The following table reports calculated values of the densities of states near the Fermi level for 9 crystals that contain arsenic, obtained at the PBEsol level in Quantum ESPRESSO 7.5. Only the mean atomic mass is independent of the calculations, being determined by the formula alone.

```
crystal,structure,mean atomic mass (u),DOS within 0.2 eV of the Fermi level (states/eV per atom)
Al2Ga2AsN3,Cm,39,0.086
CdGeAs4C2,P-6m2,64,0.376
MnCuAs,Pmm2,64,0.611
FeAs,Pnma,65,0.787
BaFe2AsP,I4mm,71,0.569
GaIn4As3N2,R3m,78,0.123
NiAsTe,Immm,87,0.596
In5As4N,R3m,89,0.098
TaWMoAs3,P3m1,114,0.507
```

Al2Ga2AsN3 has the lowest density of states near the Fermi level in the table, 0.086 states/eV per atom, whereas that of FeAs, 0.787 states/eV per atom, is the highest. The densities of states near the Fermi level do not follow the mean atomic masses in any recognisable way across these crystals.